Calculated band gaps for crystals of space group Pmm2

The table below gives the band gaps of 13 crystals of space group Pmm2, as calculated with PBE+D3(BJ) in Quantum ESPRESSO 7.5. The crystal structures had been relaxed with PBEsol before these calculations were made. The mean atomic mass is listed for reference. It follows from the formula and is not a result of the calculations.

\begin{tabular}{lrr}
\hline
crystal & mean atomic mass (u) & band gap (eV) \\
\hline
Ca3BiP & 72.04 & 0.00 \\
LiBTeSe & 56.08 & 0.00 \\
Be3CdTe3Se & 75.15 & 2.07 \\
MgCdSeS & 61.94 & 1.69 \\
AlInBiAs & 106.43 & 0.00 \\
Zn3CdTe3Se & 96.29 & 1.02 \\
AlGaIn2As3P & 72.76 & 0.50 \\
B4PN3 & 14.53 & 0.31 \\
Cd2Hg2Te2SeS & 124.03 & 0.00 \\
Ca3AsP & 45.23 & 1.20 \\
CdHg3Te3Se & 146.99 & 0.00 \\
Mg3CdTe3Se & 80.89 & 1.72 \\
Ca3SbP & 54.59 & 0.32 \\
\hline
\end{tabular}

When one element is exchanged for heavier members of the same group, as in Ca3AsP 1.20 eV, Ca3SbP 0.32 eV, Ca3BiP 0.00 eV, the band gap falls at each step. No clear relation between the band gap and the mean atomic mass can be seen in this table. The mean band gap is 1.08 eV among the 6 crystals that contain cadmium and 0.33 eV among the others.